### Mean nearest-neighbour distance and Young's modulus for crystals that contain gallium

For a first look at crystals that contain gallium, the table shows the mean nearest-neighbour distance and Young's modulus of 12 of them, as calculated with WC in SIESTA.

```json
[
  {"crystal": "AlGaBi2", "structure": "P3m1", "mean nearest-neighbour distance (Å)": 2.760, "Young's modulus (GPa)": 55.3},
  {"crystal": "GaIn3Sb4", "structure": "P-43m", "mean nearest-neighbour distance (Å)": 2.748, "Young's modulus (GPa)": 55.7},
  {"crystal": "Ga3InSb4", "structure": "P-43m", "mean nearest-neighbour distance (Å)": 2.697, "Young's modulus (GPa)": 65.7},
  {"crystal": "GaAgTe2", "structure": "I-42d", "mean nearest-neighbour distance (Å)": 2.676, "Young's modulus (GPa)": 42.5},
  {"crystal": "AlGa2Sb3", "structure": "I-4m2", "mean nearest-neighbour distance (Å)": 2.666, "Young's modulus (GPa)": 76.9},
  {"crystal": "Ga2Au", "structure": "antifluorite", "mean nearest-neighbour distance (Å)": 2.660, "Young's modulus (GPa)": 43.4},
  {"crystal": "GaInBiAs", "structure": "Pmm2", "mean nearest-neighbour distance (Å)": 2.632, "Young's modulus (GPa)": 53.4},
  {"crystal": "SrGaCuP2", "structure": "I-4m2", "mean nearest-neighbour distance (Å)": 2.594, "Young's modulus (GPa)": 57.1},
  {"crystal": "GaCuTe2", "structure": "I-42d", "mean nearest-neighbour distance (Å)": 2.594, "Young's modulus (GPa)": 66.6},
  {"crystal": "Al2GaInSe6", "structure": "R3", "mean nearest-neighbour distance (Å)": 2.564, "Young's modulus (GPa)": 81.3},
  {"crystal": "AlGa2As3", "structure": "I-4m2", "mean nearest-neighbour distance (Å)": 2.466, "Young's modulus (GPa)": 103.5},
  {"crystal": "GaInN2", "structure": "P-4m2", "mean nearest-neighbour distance (Å)": 2.029, "Young's modulus (GPa)": 171.0}
]
```

There is a tendency here: a higher Young's modulus usually goes along with a smaller mean nearest-neighbour distance. The trend is not followed by Ga3InSb4 and GaInBiAs. The Young's modulus of Ga3InSb4 is higher (65.7 GPa, against 53.4 GPa for GaInBiAs), while the mean nearest-neighbour distance of Ga3InSb4, at 2.697 Å, is larger than the 2.632 Å of GaInBiAs. The highest Young's modulus belongs to GaInN2 (171.0 GPa), and the lowest to GaAgTe2 (42.5 GPa).

One caution: these calculations can't show whether every crystal here can be made. Some are only known on paper.